Using PET-OMat-S in UPET, we computed the mean nearest-neighbour distance and formation energy of 16 crystals of space group C2/c. The table summarizes what came out. The mean atomic mass is listed for reference. It was not computed. It is fixed by the formula.

```
crystal	mean nearest-neighbour distance (Å)	mean atomic mass (u)	formation energy (eV/atom)
TaW2Mo	2.7725	161.15	-0.079
In2Co	2.6952	96.19	0.013
IrRu2	2.6680	131.45	-0.046
Si6Sn5	2.6185	69.28	0.335
VNiPt	2.6124	101.57	-0.428
CoRu2	2.5732	87.02	0.077
Cd2P3I	2.4914	74.11	-0.261
KCrS2	2.4826	38.80	-0.918
KMnS2	2.4690	39.54	-0.916
Na3BSe3	2.4012	45.24	-0.799
HfNbC2	2.2754	73.85	-0.787
Sc3InN4	2.2368	38.21	-1.389
Ta3NbN4	2.2136	86.47	-1.099
Ta2VC3	2.1443	74.81	-0.559
HfTiVN3	2.1041	53.22	-1.524
Mn5C2	1.9718	42.67	-0.162
```

- For TaW2Mo the mean nearest-neighbour distance is 2.7725 Å. No crystal in the table goes above that. For Mn5C2 it is 1.9718 Å, and none goes below.
- Now compare mean nearest-neighbour distance and formation energy. Crystals with a larger mean nearest-neighbour distance mostly have a higher formation energy as well. This is a tendency, not a strict rule.
- The trend does not hold for every pair. Compare KCrS2 with Mn5C2. The mean nearest-neighbour distance of KCrS2 is 2.4826 Å, that of Mn5C2 is 1.9718 Å. But the formation energy of KCrS2 is lower, at −0.918 eV/atom against −0.162 eV/atom.
- A similar mean nearest-neighbour distance does not mean a similar formation energy. Si6Sn5 and VNiPt show this. The mean nearest-neighbour distance is 2.6185 Å against 2.6124 Å, but the formation energy is 0.335 eV/atom against −0.428 eV/atom.